## Crystals of space group P3m1: calculated density and lattice parameter a

For 13 crystals of space group P3m1, the density and lattice parameter a listed here were calculated with revPBE, using Quantum ESPRESSO 7.5. Mean atomic masses are taken from the formula rather than from the calculations.

```
crystal    mean atomic mass (u)  density (g/cm³)  a (Å)
TiNbCN                     41.7              6.3  3.069
GaAlN2                     31.2              4.6  3.186
Hf2TiC2N                   73.8             10.5  3.216
Hf2NbC2N                   81.3             11.2  3.246
YAl2N3                     30.8              3.9  3.310
YInO3                      50.3              6.2  3.594
LuYO3                      62.4              7.7  3.621
Ga2AsN                     57.1              5.4  3.651
LaYO3                      55.2              5.9  3.825
ZnCdHgSe3                 102.5              5.9  4.329
GaAlSb2                    85.1              4.6  4.415
In3SbAsP                   95.4              5.0  4.457
ZnCdHgTe3                 126.9              6.0  4.638
```

The lattice parameter a ranges from 3.069 Å for TiNbCN to 4.638 Å for ZnCdHgTe3. Where the mean atomic mass is higher, the lattice parameter a is usually larger too. For Hf2NbC2N, the mean atomic mass of 81.3 u exceeds the 55.2 u of LaYO3, yet its lattice parameter a is smaller, 3.246 Å against 3.825 Å, contrary to the trend. In the comparison of Hf2TiC2N with YInO3, the tendency is also broken. Here Hf2TiC2N shows the higher mean atomic mass, 73.8 u as opposed to 50.3 u, but a lattice parameter a of 3.216 Å that is smaller than the 3.594 Å of YInO3. For the 6 crystals that contain nitrogen, the lattice parameter a averages 3.280 Å, whereas the other crystals average 4.126 Å. Calculations with revPBE usually overestimate volumes slightly compared with measurement, so the densities are slightly too low.